## Crystals that contain oxygen, calculated band gap and effective electron mass

The table lists the band gap and effective electron mass of 16 crystals that contain oxygen, as calculated with r2SCAN in VASP 6.6.1.

| crystal | structure | band gap (eV) | electron mass (mₑ) |
|---|---|---|---|
| Nb2O5 | Pmmn | 2.70 | 0.66 |
| LaMgAlO4 | I4mm | 3.18 | 0.38 |
| YGa3Cu4O8 | C2/m | 1.19 | 0.49 |
| ZrHf2GeO8 | P2 | 4.41 | 1.20 |
| TaNbO5 | Cmcm | 1.74 | 0.43 |
| YSc2InO6 | R3 | 4.30 | 0.53 |
| LuScSiGeO7 | P1 | 5.17 | 0.51 |
| In6WO12 | R-3 | 2.67 | 0.27 |
| HfSnO4 | Cmmm | 3.03 | 0.36 |
| Mg2HfGeO6 | Cc | 3.85 | 0.43 |
| ZrIn2PbO6 | R32 | 2.28 | 0.86 |
| Ca2SO | P4/mmm | 2.75 | 0.42 |
| Y2Zr2O7 | Fd-3m | 3.38 | 0.75 |
| KTi2BiO6 | Fm-3m | 1.92 | 0.31 |
| CrAsO4 | Cmcm | 1.44 | 0.66 |
| SiGePbO6 | P2 | 2.11 | 0.67 |

Among the listed crystals, the band gap is largest for LuScSiGeO7, at 5.17 eV, and smallest for YGa3Cu4O8, at 1.19 eV. In this table, effective electron mass and band gap do not appear to be related in any clear way. The mean band gap is 3.88 eV for the 4 crystals that contain germanium and 2.55 eV for all others.